## Computed estimated Vickers hardness, longitudinal speed of sound, transverse speed of sound and density of crystals of space group I-4m2

The table holds calculated estimated Vickers hardness, longitudinal speed of sound, transverse speed of sound and density. It covers 9 crystals of space group I-4m2. The method is PET-OMat-S, and the program is UPET.

| crystal | estimated Vickers hardness (GPa) | longitudinal speed of sound (km/s) | transverse speed of sound (km/s) | density (g/cm³) |
|---|---|---|---|---|
| Ga3In5Sb8 | 3 | 3.47 | 1.92 | 5.4 |
| In3AsP2 | 4 | 4.37 | 2.45 | 4.8 |
| Si2Ge3Sn | 6 | 5.00 | 2.94 | 4.5 |
| In2BP3 | 6 | 5.40 | 2.92 | 4.5 |
| AlGa2In2P5 | 6 | 5.52 | 3.13 | 4.0 |
| AlGa2AsP2 | 7 | 5.85 | 3.41 | 3.9 |
| AlGa2P2N | 9 | 6.68 | 3.86 | 3.8 |
| Al2BAsP2 | 8 | 7.31 | 4.15 | 3.0 |
| Al3PN2 | 11 | 9.09 | 5.06 | 2.9 |

A higher longitudinal speed of sound tends to go with a lower density. The density ranges from 2.9 g/cm³ for Al3PN2 to 5.4 g/cm³ for Ga3In5Sb8. The 5 crystals that contain aluminium have a mean density of 3.5 g/cm³. The others have a mean of 4.8 g/cm³.